# Maximum atomic spin moment and gap between filled and empty levels, nitrogen vacancies

7 nitrogen vacancies with their maximum atomic spin moment and gap between filled and empty levels, calculated with LDA in SIESTA. Prior structure relaxation: r2SCAN.

\begin{tabular}{lrrrr}
\hline
crystal & crystal structure & defect & max. spin moment of an atom (μB) & gap between filled and empty levels (eV) \\
\hline
Si3N4 & P6\_3/m & N vacancy (site 2 of 2), cell of 27 atoms & 0.20 & 0.00 \\
Sc3Al4GaN8 & Cm & N vacancy (site 4 of 8), cell of 31 atoms & 0.24 & 0.07 \\
Zn4Si3GeN8 & P1 & N vacancy (site 2 of 8), cell of 31 atoms & 0.27 & 0.03 \\
AlBN2 & P3m1 & N vacancy (next to 1 B), cell of 35 atoms & 0.42 & 0.34 \\
AlGaB4N6 & Pm & N vacancy (site 3 of 6), cell of 23 atoms & 0.43 & 0.00 \\
BN & wurtzite & N vacancy, cell of 47 atoms & 0.51 & 0.08 \\
BaC2S2N2 & C2/c & N vacancy, cell of 27 atoms & 0.58 & 0.00 \\
\hline
\end{tabular}

The N vacancy in BaC2S2N2 tops the table in maximum atomic spin moment with 0.58 μB, and the N vacancy in Si3N4 comes last with 0.20 μB. Between gap between filled and empty levels and maximum atomic spin moment there is no clear trend in these data. Crystals that contain boron (3 of them) average 0.45 μB in maximum atomic spin moment, against 0.32 μB for the others.